Calculated Poisson's ratio, elastic constant C11 and lattice parameter a for 16 crystals of space group P3m1 that contain tellurium. Method SevenNet-l3i5, program SevenNet.

```
crystal      Poisson's ratio  C11 (GPa)   a (Å)
HgPbTe2                0.434      33.40  4.7387
InAuTeSe               0.430      60.49  4.5053
ZnCuTe2                0.404      57.61  4.2493
Hg4TeSe3               0.374      53.55  4.5077
ScCuTe2                0.365      85.34  4.2302
Cd4TeSe3               0.361      56.94  4.4642
Zn6TeS5                0.346      93.70  3.9280
Mg4Hg2TeSe5            0.344      61.89  4.3784
ZnCd2HgTe4             0.342      51.88  4.6104
MgZnCd2Te4             0.342      51.95  4.5842
Zn2CdHg3Te6            0.342      51.70  4.5871
Zn4TeSe3               0.340      75.10  4.1375
MgZnCdTe3              0.330      58.11  4.5476
Zn2TeSe                0.323      76.68  4.2239
Zn5HgTe6               0.318      70.36  4.4248
GaIn2Te2Se             0.309      67.64  4.2941
```

Crystals with a higher elastic constant C11 mostly have a smaller lattice parameter a. Exception: Zn5HgTe6 has the higher elastic constant C11 (70.36 GPa vs 57.61 GPa for ZnCuTe2), but its lattice parameter a is larger (4.4248 Å vs 4.2493 Å).

Not all of these crystals are necessarily makeable. This type of calculation does not decide that, and some exist only on paper.